Computed density, mean nearest-neighbour distance and minimum direct gap of crystals of space group P4/mmm that contain oxygen

This table gives computed density, mean nearest-neighbour distance and minimum direct gap for 12 crystals of space group P4/mmm that contain oxygen. The calculations used AM05 as implemented in SIESTA. We list the mean atomic mass for reference. It derives from the formula, not from the calculations.

```
crystal     density (g/cm³)  mean nearest-neighbour distance (Å)  mean atomic mass (u)  minimum direct gap (eV)
Mg3ZnO4               4.375                                2.114                    25                     3.43
BaSrZr2O6             5.799                                2.244                    50                     3.41
MgZnO2                5.251                                2.125                    30                     2.80
Ca2TiSnO6             4.605                                2.100                    34                     2.46
Mg2ZnCdO4             5.613                                2.206                    36                     2.19
Sr2ZrTiO6             5.192                                2.139                    41                     2.12
BaSr2Ti3O9            5.494                                2.115                    40                     2.08
BaCaTi2O6             5.095                                2.102                    37                     2.04
SrTi2PbO6             6.702                                2.117                    49                     2.01
TiSnPb2O6             8.650                                2.137                    68                     1.85
CaSn2PbO6             7.098                                2.205                    58                     0.97
BaCaSn2O6             6.138                                2.217                    51                     0.74
```

Crystals with a higher mean atomic mass tend to have a higher density. The trend is not strict. The trend does not hold for Sr2ZrTiO6 and Mg2ZnCdO4. Sr2ZrTiO6 has a mean atomic mass of 41 u, which is higher than the 36 u of Mg2ZnCdO4. Its density of 5.192 g/cm³ is still lower than the 5.613 g/cm³ of Mg2ZnCdO4. Of Sr2ZrTiO6 and Mg2ZnCdO4, Sr2ZrTiO6 has the heavier atoms, yet it is the less dense of the two. Its atoms take up more room, with a volume per atom of 13.12 Å³ against 10.74 Å³. Density is the mean atomic mass divided by the volume per atom. The larger volume per atom of Sr2ZrTiO6 therefore accounts for the difference. BaCaTi2O6 and MgZnO2 form one more exception. The higher mean atomic mass belongs to BaCaTi2O6 (37 u, compared with 30 u for MgZnO2). The density of BaCaTi2O6, at 5.095 g/cm³, is lower than the 5.251 g/cm³ found for MgZnO2. Although its atoms are heavier, BaCaTi2O6 is less dense than MgZnO2. Its atoms take up more room, at 12.03 Å³ against 9.62 Å³ per atom. Density equals mean atomic mass over volume per atom. The larger volume of BaCaTi2O6 fully accounts for its lower density. For the 3 crystals that contain lead, the density averages 7.483 g/cm³. For the others, it averages 5.285 g/cm³. At 8.650 g/cm³, TiSnPb2O6 shows the highest density of the set. Mg3ZnO4 shows the lowest, with 4.375 g/cm³.